Using MACE with MACE-MPA-0, we computed the shear modulus, bulk modulus, volume per atom and minimum optical phonon frequency of 14 crystals that contain antimony. The table summarizes the results.

<table>
<tr><th>crystal</th><th>shear modulus (GPa)</th><th>bulk modulus (GPa)</th><th>volume per atom (Å³)</th><th>min. optical phonon at Γ (cm⁻¹)</th></tr>
<tr><td>Sn2Sb2O7 (P2_1/c)</td><td>13.2</td><td>32.88</td><td>20.12</td><td>-40.7</td></tr>
<tr><td>In3Ag3Sb2 (Pmm2)</td><td>9.0</td><td>39.40</td><td>26.57</td><td>19.5</td></tr>
<tr><td>GaSbO4 (P3_121)</td><td>12.3</td><td>24.78</td><td>16.10</td><td>25.7</td></tr>
<tr><td>AlIn4SbP4 (Cm)</td><td>27.9</td><td>65.66</td><td>26.88</td><td>47.0</td></tr>
<tr><td>AlGa7Sb2N6 (Pm)</td><td>35.9</td><td>69.08</td><td>15.63</td><td>50.0</td></tr>
<tr><td>Ga4SbAs2P (Pmm2)</td><td>32.6</td><td>61.22</td><td>24.27</td><td>58.1</td></tr>
<tr><td>Al4Sb2AsP (Ama2)</td><td>31.9</td><td>66.05</td><td>25.43</td><td>61.1</td></tr>
<tr><td>ScAl2Sb3 (P-6m2)</td><td>21.1</td><td>52.63</td><td>24.15</td><td>62.7</td></tr>
<tr><td>La3Sb2S (P-3m1)</td><td>30.8</td><td>55.45</td><td>31.70</td><td>65.7</td></tr>
<tr><td>AlGa2SbAs2 (Imm2)</td><td>28.4</td><td>57.06</td><td>25.54</td><td>67.5</td></tr>
<tr><td>NiReSb (half-Heusler)</td><td>26.1</td><td>164.27</td><td>16.90</td><td>82.7</td></tr>
<tr><td>In2Ni3Sb2 (Cm)</td><td>40.7</td><td>87.56</td><td>18.40</td><td>82.9</td></tr>
<tr><td>MnCoSb4 (P2/m)</td><td>45.2</td><td>56.93</td><td>21.25</td><td>91.6</td></tr>
<tr><td>MgSb2O6 (P-42_1m)</td><td>74.9</td><td>142.12</td><td>12.01</td><td>104.7</td></tr>
</table>

Crystals with a higher minimum optical phonon frequency tend to have a higher shear modulus as well. Despite a minimum optical phonon frequency of 82.7 cm⁻¹, higher than the 50.0 cm⁻¹ of AlGa7Sb2N6, NiReSb has a shear modulus of 26.1 GPa, which is lower than the 35.9 GPa of AlGa7Sb2N6. Taken as a group, the 3 crystals that contain oxygen have a mean minimum optical phonon frequency of 29.9 cm⁻¹, while the others have one of 62.6 cm⁻¹. In this set, the minimum optical phonon frequency is highest for MgSb2O6 (104.7 cm⁻¹) and lowest for Sn2Sb2O7 (-40.7 cm⁻¹).

Imaginary phonon frequencies appear in the table as negative numbers. Their presence means this form of the structure is not stable. Not all of these crystals are necessarily possible to make, since some exist only on paper, and calculations of this kind cannot decide this.